For 14 crystals that contain oxygen we collect here the band gaps, obtained from calculations with PBE in GPAW 26.7.0. The geometries used here come from an earlier relaxation with PBEsol. It should be kept in mind that the mean atomic mass follows from the formula alone and is not a computed result.

```
crystal	structure	band gap (eV)	mean atomic mass (u)
Ba2CuWO6	P4/mmm	0.000	61.80
Hf3SnO8	P3m1	3.872	65.18
ZrTaO4	I4_1md	0.000	56.03
LuTaO4	P2/c	4.056	69.99
PbSbAsO6	P312	1.898	55.54
Li2Nb2PbO7	I4/mmm	1.595	43.24
TaSeO	Pmn2_1	0.000	91.97
Zr2GeO3	P-6m2	0.000	50.51
NaLaHf2O6	Amm2	3.753	61.49
HfTiSn2O6	Fm-3m	1.792	55.98
MoO3	ReO3 type	0.000	35.99
CdSnO3	C2/m	0.521	55.82
Ba2NiMoO6	Fm-3m	0.911	52.53
MgZn2O3	P31m	1.506	33.84
```

It is instructive to look at ZrTaO4 and HfTiSn2O6. Their mean atomic mass hardly differs (56.03 u, 55.98 u), but the band gap of ZrTaO4 is 0.000 eV and that of HfTiSn2O6 is 1.792 eV. In this table, the mean atomic mass and the band gap show no clear relation to each other. The 3 crystals that contain hafnium have a mean band gap of 3.139 eV, the others one of 0.953 eV.

As a rule, the band gaps from PBE fall below those found in measurements.